We calculate the mean nearest-neighbour distance, formation energy and net spin moment per atom of 13 crystals that contain nickel with PBEsol, using VASP, and collect the results in the table below. The column with the mean atomic mass follows from the formula and does not depend on the calculations.

```
crystal	mean nearest-neighbour distance (Å)	formation energy (eV/atom)	net moment per atom (μB)	mean atomic mass (u)
Ni2CuAg (Amm2)	2.49	0.18	0.06	72.20
Co2NiCu (P4/mmm)	2.43	0.12	0.97	60.03
FeCoNi (Amm2)	2.45	0.03	1.56	57.82
FeCo3Ni3Pd (P-4m2)	2.46	0.02	1.22	64.39
Co4NiPt2 (C2/m)	2.46	0.01	1.17	97.80
MnInNiAu (P-43m)	2.61	-0.01	0.99	106.36
Fe2Co2NiPt (Amm2)	2.50	-0.06	1.59	80.55
YFeNi3Cu (P-6m2)	2.47	-0.22	0.54	64.06
CrNiSe2 (P-3m1)	2.49	-0.31	0.57	67.16
CaCoNiSb2 (I-4m2)	2.64	-0.41	0.13	80.24
Ni3Ag2SbO8 (R-3m)	1.99	-0.80	0.21	45.83
ZnCdNi4O8 (F-43m)	1.95	-0.97	0.28	38.61
Mg3NiSi2O8 (Pmc2_1)	1.76	-2.58	0.14	22.55
```

The mean nearest-neighbour distance is largest for CaCoNiSb2, at 2.64 Å, and smallest for Mg3NiSi2O8, at 1.76 Å. Sort the table by mean nearest-neighbour distance, and the mean atomic mass mostly increases along with it. Compare Ni2CuAg and Co4NiPt2: the mean nearest-neighbour distance is 2.49 Å for Ni2CuAg and 2.46 Å for Co4NiPt2, while the mean atomic mass is 72.20 u and 97.80 u. So Ni2CuAg has the larger mean nearest-neighbour distance but a lower mean atomic mass. Co2NiCu and Co4NiPt2 have nearly the same mean nearest-neighbour distance (2.43 Å and 2.46 Å) but clearly different mean atomic masses: 60.03 u and 97.80 u.